# Calculated band gaps for crystals of space group R3m

We ran GLLB-SC calculations in GPAW for 11 crystals of space group R3m. The table shows the resulting band gaps. The geometries come from an earlier relaxation with PBE. The mean atomic mass is not a calculated result. It follows from the formula.

```
crystal	band gap (eV)	mean atomic mass (u)
MgHgSe2	0.905	95.7
SrTiSnPbO6	5.029	55.7
GeSe	0.847	75.8
Mg2PBr	2.083	39.9
AlGaAsP	1.928	50.7
GaInP2	1.227	61.6
Mg2AsI	2.193	62.6
SiGe3	0.452	61.5
CaTiO3	4.493	27.2
TiSiC2	2.323	25.0
Sc2O3	5.906	27.6
```

In this table, the mean atomic mass tends to drop as the band gap rises. MgHgSe2 and SiGe3 go against this tendency. MgHgSe2 has the larger band gap (0.905 eV against 0.452 eV), but its mean atomic mass is higher (95.7 u against 61.5 u). 3 crystals in the table contain oxygen. Their mean band gap is 5.143 eV, compared with 1.495 eV for the remaining ones.